Calculations with LDA in CP2K gave the minimum direct gap, Young's modulus and Debye temperature of the 11 crystals that contain aluminium shown below.

```
crystal,structure,minimum direct gap (eV),Young's modulus (GPa),elastic Debye temperature (K)
Al3AsP2,P3m1,2.41,118.82,485
ScAlIn2O6,P-6m2,2.53,200.62,538
Al3GaSb4,P-43m,0.69,82.51,287
Al3GaSb2As2,Cmm2,0.56,93.67,325
Al4SbAsP2,Pmm2,0.69,107.47,416
Al2GaSb3,P3m1,0.61,82.86,285
Al3SbAs2,I-4m2,1.27,96.89,353
AlInS3,R32,1.67,101.69,380
AlGaAg2S4,I-4,1.30,62.00,276
Al7AsP6,R3m,2.19,122.35,521
Al3GaSbAs3,R3m,0.28,99.70,348
```

Where the minimum direct gap is larger, the Debye temperature is mostly higher too. An exception is AlGaAg2S4. With a larger minimum direct gap than Al3GaSbAs3 (1.30 eV and 0.28 eV), it has the lower Debye temperature (276 K and 348 K). Crystals that contain antimony, 6 in number, show a mean minimum direct gap of 0.68 eV, while the others show 2.02 eV.